Computed ionisation energy and electron affinity in a set of single layers

Calculations with SCAN in VASP gave the ionisation energy and electron affinity of 17 single layers, which are collected in the table. The structures used were those relaxed previously with PBE, a separate method.

```
crystal     ionisation energy (eV)  electron affinity (eV)
Pb4S3O                         4.1                   2.960
PbO                            4.7                   1.926
BiI3                           6.9                   4.094
Ge2TeSe                        4.5                   3.434
Pb4SO3                         4.4                   2.600
Bi4Se3S3                       6.3                   5.277
Ge2NCl                         4.8                   4.101
GeSe                           4.7                   3.421
GeSnBrN                        5.5                   4.535
Ge2BrN                         5.6                   4.356
Hf2TiSe3S3                     5.9                   5.399
PtSnTe4                        5.0                   4.845
In2S3                          7.2                   5.848
CdO                            4.4                   4.191
Pb2SO                          4.4                   2.857
ZrSnSe2S2                      6.4                   5.861
Mo2TeS3                        5.6                   4.005
```

The largest electron affinity in the table is that of ZrSnSe2S2, at 5.861 eV, and the smallest is that of PbO, at 1.926 eV. The data show that a larger electron affinity is usually found alongside a higher ionisation energy. One departure from this concerns BiI3 and PtSnTe4. Although the ionisation energy of BiI3 is higher, at 6.9 eV against 5.0 eV, its electron affinity is smaller, at 4.094 eV against 4.845 eV. For the 4 entries that contain lead, the mean electron affinity comes to 2.586 eV. The rest of the table averages 4.567 eV.